Calculated formation energy, density and volume per atom of crystals that contain selenium

The table lists the formation energy, density and volume per atom of 8 crystals that contain selenium, calculated with PBEsol in Quantum ESPRESSO. The mean atomic mass requires no calculation beyond the formula.

| crystal | formation energy (eV/atom) | density (g/cm³) | mean atomic mass (u) | volume per atom (Å³) |
|---|---|---|---|---|
| Mg2Zn3Se2S3 (R3m) | −0.960 | 3.810 | 50 | 21.740 |
| Cd2SeS (C2) | −0.588 | 5.267 | 84 | 26.473 |
| Zn5PbSe3S3 (Cm) | −0.611 | 5.277 | 72 | 22.741 |
| Cd3HgSeS3 (P3m1) | −0.492 | 5.732 | 89 | 25.817 |
| GeSnTeSe (P4mm) | −0.248 | 6.133 | 99 | 26.934 |
| La4PSe3 (Pm-3m) | −1.944 | 6.314 | 103 | 27.073 |
| Sn4PbSe5 (I4/mmm) | −0.467 | 6.708 | 108 | 26.659 |
| Cr5FeTe3Se3 (P3m1) | −0.042 | 6.970 | 78 | 18.575 |

In the table, La4PSe3 has the largest volume per atom, at 27.073 Å³, and Cr5FeTe3Se3 has the smallest volume per atom, at 18.575 Å³. In most cases, a crystal whose mean atomic mass is higher also has a larger volume per atom. An exception: Cd3HgSeS3, with a higher mean atomic mass than Cd2SeS (89 u against 84 u), has a volume per atom of 25.817 Å³, which is smaller than the 26.473 Å³ of Cd2SeS. The calculations leave open whether each of these crystals can be made. Some have so far only been described on paper.